# Crystals that contain indium: computed formation energy and elastic constant C33

The table below covers 13 crystals that contain indium. Its columns give the formation energy and elastic constant C33. None of these values was measured. They come from PET-MAD-S 1.6 calculations in UPET 0.3.1. The mean atomic mass is not a calculated result. It follows from the formula.

```
crystal             formation energy (eV/atom)  mean atomic mass (u)  C33 (GPa)
YAl4InN6 (P3m1)                         −1.241                  33.0      330.6
InTlBi2 (P4/mmm)                         0.063                 184.3       38.9
AlIn4As3P2 (I-4m2)                      −0.418                  77.3       88.0
AlInTeC (R3m)                            0.110                  70.4       75.9
InBN2 (R3m)                              0.047                  38.4      555.3
Ga6InSb7 (R3m)                          −0.227                  99.0       95.7
Al2Ga3InN6 (P3m1)                       −0.852                  38.5      364.5
InPd5Sn (R3m)                           −0.395                 109.4      154.1
In6Au2Sn (P-3m1)                        −0.171                 133.5       79.3
AlIn2As2N (P3m1)                        −0.317                  70.1      158.7
In2BAs2N (P3m1)                         −0.028                  67.4      196.3
GaIn4Sb2P3 (R3m)                        −0.234                  86.5      110.7
GaInTeSe (P3m1)                         −0.287                  97.8       39.9
```

Of all crystals here, InBN2 has the highest elastic constant C33: 555.3 GPa. InTlBi2 has the lowest elastic constant C33: 38.9 GPa. In most cases a higher elastic constant C33 goes with a lower mean atomic mass. Take InPd5Sn and AlInTeC. The elastic constant C33 of InPd5Sn is higher, 154.1 GPa against 75.9 GPa. But its mean atomic mass is higher, 109.4 u against 70.4 u. The 5 crystals that contain nitrogen have a mean elastic constant C33 of 321.1 GPa. For the others the mean is 85.3 GPa.